# Crystals of space group Cm that contain selenium: Young's modulus and mean nearest-neighbour distance

For 13 crystals of space group Cm that contain selenium, the Young's modulus and mean nearest-neighbour distance were calculated with Stillinger-Weber using LAMMPS 22 Jul 2025, and the results are collected in the table below. Of the quantities tabulated, only the mean atomic mass is obtained from the formula rather than calculated.

```
crystal	mean atomic mass (u)	Young's modulus (GPa)	mean nearest-neighbour distance (Å)
Zn2HgSeS2	79.1	76.72	2.4063
ZnCd3SeS3	72.2	95.62	2.4566
Zn4Te2SeS	78.5	87.30	2.4682
Zn5Te3Se2	86.8	78.53	2.5182
Cd2Hg6SeS7	108.2	71.23	2.5363
Cd2SeS	84.0	89.42	2.5521
ZnCdHg4Se6	121.2	58.87	2.5574
ZnHg3Te2SeS	129.2	48.91	2.5670
Zn2Cd4Te3Se3	100.0	68.81	2.5766
Cd3HgTeSe2S	106.9	67.76	2.6029
ZnCd4HgTe3Se3	111.3	61.15	2.6359
Cd6Te4SeS	108.0	60.01	2.6708
Hg5Te3Se2	154.4	42.53	2.6999
```

In terms of mean nearest-neighbour distance, Hg5Te3Se2 (2.6999 Å) and Zn2HgSeS2 (2.4063 Å) mark the two ends of the range. Taken as a whole, the table suggests that a smaller mean nearest-neighbour distance usually accompanies a higher Young's modulus. Cd2SeS and Zn2HgSeS2 illustrate an exception: the Young's modulus of Cd2SeS (89.42 GPa) is higher than that of Zn2HgSeS2 (76.72 GPa), but the mean nearest-neighbour distance of Cd2SeS (2.5521 Å) is larger than that of Zn2HgSeS2 (2.4063 Å). It should be borne in mind that some of these crystals exist only on paper, as calculations such as these cannot establish whether each can be made.